Computed density, minimum optical phonon frequency and maximum zone-centre phonon frequency without LO shift for crystals that contain platinum

This entry gives the calculated density, minimum optical phonon frequency and maximum zone-centre phonon frequency without LO shift for 7 crystals that contain platinum, obtained with r2SCAN in VASP 6.6.1.

| crystal | structure | density (g/cm³) | min. optical phonon at Γ (cm⁻¹) | max. phonon at Γ, no LO shift (cm⁻¹) |
|---|---|---|---|---|
| Cs2PtC2 | P-3m1 | 5.5 | 26.6 | 1825.7 |
| ScPt2Sn | Heusler | 12.9 | 32.4 | 210.3 |
| Co3PtSi4 | R3 | 8.8 | 119.3 | 407.4 |
| Al2Pt | antifluorite | 8.1 | 239.5 | 298.4 |
| Fe2PtSn | F-43m | 11.8 | 147.7 | 200.9 |
| NbPt2 | I4/mmm | 16.5 | 107.8 | 171.7 |
| Fe2PtPb | F-43m | 13.3 | 122.5 | 167.5 |

Of all entries, NbPt2 has the highest density (16.5 g/cm³) and Cs2PtC2 the lowest density (5.5 g/cm³). The density and the maximum zone-centre phonon frequency without LO shift mostly run in opposite directions: a higher density usually comes with a lower maximum zone-centre phonon frequency without LO shift. Compared with Fe2PtSn, ScPt2Sn has a higher density (12.9 g/cm³ against 11.8 g/cm³) and still a maximum zone-centre phonon frequency without LO shift that is higher (210.3 cm⁻¹ against 200.9 cm⁻¹).